The mean nearest-neighbour distance and surface energy of 14 films with (010) faces were computed with UPET, using PET-OMat-S, and are shown in the following table.

```
crystal          crystal structure    film  mean nearest-neighbour distance (Å)  surface energy (J/m²)
InAlN2(010)                     Cm   5.0 Å                                1.918                  1.622
Mn2WB4(010)                   Immm   6.2 Å                                1.949                  2.959
Al5InN6(010)                  C2/m   4.4 Å                                2.023                  3.300
HfSnO4(010)                   Cmmm  13.8 Å                                2.035                  1.099
TaNb2CN2(010)                 Imm2   8.8 Å                                2.144                  1.119
Cu2GeS3(010)                    Cc  11.2 Å                                2.248                  0.359
Ni3PdSi4(010)               P2_1/m   5.1 Å                                2.274                  1.465
CoNiSi2(010)                Pmn2_1  10.3 Å                                2.281                  2.355
InCuSeS(010)                    Cc  11.9 Å                                2.369                  0.345
HfFeSi(010)                   Pnma   7.9 Å                                2.411                  2.427
Ag2S(010)                     Cmcm  14.8 Å                                2.422                  0.120
Ti2SiGe(010)                 P-6m2   7.0 Å                                2.473                  1.375
Ta2AsP(010)                   Imm2   5.0 Å                                2.519                  2.472
W2MoSi4Ge2(010)               C2/m   9.1 Å                                2.566                  1.802
```

The highest surface energy in the table belongs to Al5InN6(010), at 3.300 J/m². The lowest belongs to Ag2S(010), at 0.120 J/m². For this set of crystals, the surface energy and the mean nearest-neighbour distance appear to vary independently of each other. The mean surface energy is 0.275 J/m² for the 3 crystals that contain sulfur and 2.000 J/m² for all others.